The table below lists the work function and net spin moment per atom of 16 films with (100) faces, as calculated with PBEsol in VASP.

```
crystal,crystal structure,film,work function (eV),net moment per atom (μB)
CoNi2(100),C2/m,6.0 Å,5.2,1.01
FeNi3(100),Pmmn,8.0 Å,5.2,1.17
AlCoRh2(100),–,"8 Å, Al at the surface",4.9,0.54
Mo3Si3Se2O10(100),–,"10 Å, Se at the surface",4.8,0.04
Co3RhRu2(100),–,"9 Å, Rh at the surface",4.8,0.80
CoAu3Pd(100),–,"8 Å, Co at the surface",4.7,0.40
MnFeGe2(100),P2_1,4.6 Å,4.7,1.13
TaMnGe4(100),C2/m,12.4 Å,4.6,0.27
CoAgIr(100),Imm2,6.7 Å,4.4,0.88
MnFe5(100),C2/m,6.8 Å,4.3,2.08
Fe4Ni(100),C2/m,17.2 Å,4.2,2.15
Mn2Fe2Co(100),C2/m,11.5 Å,4.2,2.01
ThCo2Si2(100),I4/mmm,8.0 Å,4.1,0.00
TiNbO4(100),I-4m2,3.9 Å,4.0,0.00
CaVO3(100),–,"8 Å, O at the surface",3.8,0.15
CsFe2SiAs(100),I4mm,5.5 Å,2.7,0.77
```

For the 3 crystals that contain silicon, the work function averages 3.9 eV, against 4.5 eV for the other crystals. Sorting the crystals by net spin moment per atom gives no recognizable order in the work function.